The table below lists the shear modulus and lattice parameter a of 11 crystals of space group P-4m2 that contain nitrogen, all calculated with PBE in Quantum ESPRESSO.

```json
[
  {"crystal": "AlBN2", "shear modulus (GPa)": 176.7, "a (Å)": 2.81},
  {"crystal": "B2PN", "shear modulus (GPa)": 210.2, "a (Å)": 2.91},
  {"crystal": "InBN2", "shear modulus (GPa)": 109.6, "a (Å)": 2.95},
  {"crystal": "B2AsN", "shear modulus (GPa)": 167.9, "a (Å)": 3.00},
  {"crystal": "InAlN2", "shear modulus (GPa)": 78.6, "a (Å)": 3.32},
  {"crystal": "GaInN2", "shear modulus (GPa)": 71.9, "a (Å)": 3.38},
  {"crystal": "Al2PN", "shear modulus (GPa)": 63.4, "a (Å)": 3.50},
  {"crystal": "ScInN2", "shear modulus (GPa)": 44.9, "a (Å)": 3.53},
  {"crystal": "Ga2PN", "shear modulus (GPa)": 64.6, "a (Å)": 3.57},
  {"crystal": "RbMgScN2", "shear modulus (GPa)": 18.7, "a (Å)": 3.95},
  {"crystal": "RbScCdN2", "shear modulus (GPa)": 17.3, "a (Å)": 4.03}
]
```

On the whole, the lattice parameter a and the shear modulus move in opposite directions: where the lattice parameter a is larger, the shear modulus is usually lower. The tendency does not hold everywhere. Compared with AlBN2, B2PN has a larger lattice parameter a (2.91 Å against 2.81 Å) but a higher shear modulus (210.2 GPa against 176.7 GPa).